### Table of change in volume per atom and distance to the site's neighbours for point defects in crystals that contain selenium

Calculations with r2SCAN+rVV10 in the unnamed plane-wave code provide the change in volume per atom and distance to the site's neighbours of 10 point defects in crystals that contain selenium, which are given in the table below.

```json
[
  {"crystal": "Cu2ZnSnSe4", "crystal structure": "I-42m", "defect": "Si-doped, cell of 32 atoms", "change in volume (%)": -0.5, "mean distance to neighbours (Å)": 2.38},
  {"crystal": "Se", "crystal structure": "P3_121", "defect": "5.56% Cu", "change in volume (%)": -5.2, "mean distance to neighbours (Å)": 2.42},
  {"crystal": "GeSe", "crystal structure": "Pnma", "defect": "25% Pt", "change in volume (%)": -7.0, "mean distance to neighbours (Å)": 2.44},
  {"crystal": "InSe", "crystal structure": "P-6m2", "defect": "Be-doped, cell of 32 atoms", "change in volume (%)": -1.2, "mean distance to neighbours (Å)": 2.50},
  {"crystal": "ZnSe", "crystal structure": "wurtzite", "defect": "Mn-doped, cell of 36 atoms", "change in volume (%)": 0.6, "mean distance to neighbours (Å)": 2.51},
  {"crystal": "HfSe2", "crystal structure": "CdI2 type", "defect": "Mn-doped, cell of 27 atoms", "change in volume (%)": -1.2, "mean distance to neighbours (Å)": 2.54},
  {"crystal": "HgSe", "crystal structure": "P3_221", "defect": "Si-doped, cell of 24 atoms", "change in volume (%)": -2.7, "mean distance to neighbours (Å)": 2.54},
  {"crystal": "GeSeS", "crystal structure": "P-3m1", "defect": "In-doped, cell of 24 atoms", "change in volume (%)": 0.8, "mean distance to neighbours (Å)": 2.57},
  {"crystal": "Pt3Se2S4", "crystal structure": "P-3m1", "defect": "16.7% Bi", "change in volume (%)": 3.3, "mean distance to neighbours (Å)": 2.80},
  {"crystal": "Ga2In2Se3S", "crystal structure": "P3m1", "defect": "Pb-doped, +1% biaxial strain in the (0001) plane, cell of 32 atoms", "change in volume (%)": 0.9, "mean distance to neighbours (Å)": 2.82}
]
```

The distance to the site's neighbours is largest for Pb-doped Ga2In2Se3S, at 2.82 Å, and smallest for Si-doped Cu2ZnSnSe4, at 2.38 Å. On the whole, the crystals with the larger change in volume per atom are also those with the larger distance to the site's neighbours.

Si-doped Cu2ZnSnSe4 and Si-doped HgSe form an exception: with change in volume per atom values of −0.5 % and −2.7 %, the distance to the site's neighbours of Si-doped Cu2ZnSnSe4 (2.38 Å) is smaller than that of Si-doped HgSe (2.54 Å). A mean distance to the site's neighbours of 2.73 Å is found for the 3 crystals that contain sulfur, compared with 2.48 Å for the rest.